Crystals of two elements: densities

The table lists densities for 10 crystals of two elements, calculated with LDA in VASP. Mean atomic mass is not a calculated result. It follows from the formula.

| crystal | structure | mean atomic mass (u) | density (g/cm³) |
|---|---|---|---|
| Li2Se | antifluorite | 31.0 | 3.09 |
| Si3N4 | I-43d | 20.0 | 3.53 |
| CuCl | wurtzite | 49.5 | 4.64 |
| Ge3N4 | P6_3/m | 39.1 | 5.35 |
| SrO | NiAs type | 51.8 | 5.36 |
| CrN | zinc blende | 33.0 | 5.64 |
| KCd3 | Fm-3m | 94.1 | 6.45 |
| MoP | WC type | 63.5 | 7.54 |
| RhTe | NiAs type | 115.3 | 10.02 |
| Tc3Ge | Fm-3m | 90.9 | 10.99 |

Density tends to be higher where mean atomic mass is higher. CuCl and CrN go against this: CuCl has the higher mean atomic mass (49.5 u against 33.0 u) but the lower density (4.64 g/cm³ against 5.64 g/cm³). Volume per atom: 17.70 Å³ for CuCl, 9.71 Å³ for CrN. Because of this, CuCl is less dense than CrN even though its atoms are heavier. Of all entries, Tc3Ge has the highest density, 10.99 g/cm³, and Li2Se the lowest density, 3.09 g/cm³.